Table: elastic constant C44 and longitudinal speed of sound of crystals that contain rhodium

Calculated elastic constant C44 and longitudinal speed of sound for 10 crystals that contain rhodium are tabulated here. Method: PET-OMat-S, program: UPET. The atomic mass column is taken from the formula and was not calculated.

| crystal | structure | C44 (GPa) | longitudinal speed of sound (km/s) | mean atomic mass (u) |
|---|---|---|---|---|
| RhW | P4/mmm | 182 | 5.5 | 143.38 |
| Co3Rh | Cu3Au type | 130 | 4.9 | 69.93 |
| Al2RhIr | P4/mmm | 116 | 5.6 | 87.27 |
| Al3Ni2Rh | P4/mmm | 114 | 6.4 | 50.21 |
| Al5CoRh4 | P4/m | 111 | 6.4 | 60.55 |
| Al3Rh2Ru | P4/mmm | 108 | 6.5 | 64.64 |
| Ni2Rh | CdI2 type | 97 | 5.9 | 73.43 |
| MnCoRhGe | F-43m | 94 | 5.4 | 72.35 |
| TaCuRhRu | P4mm | 87 | 5.0 | 112.12 |
| Al3RhN | Pm-3m | 65 | 6.7 | 39.57 |

Al3RhN has the highest longitudinal speed of sound (6.7 km/s), Co3Rh the lowest (4.9 km/s). The longitudinal speed of sound tends to fall as the mean atomic mass rises, with some exceptions. Not every pair follows this. For RhW the mean atomic mass is 143.38 u, for Co3Rh it is 69.93 u, yet the longitudinal speed of sound of RhW, at 5.5 km/s, is higher than the 4.9 km/s of Co3Rh. Averaged over the 5 crystals that contain aluminium, the longitudinal speed of sound is 6.3 km/s, against 5.3 km/s for the remaining ones.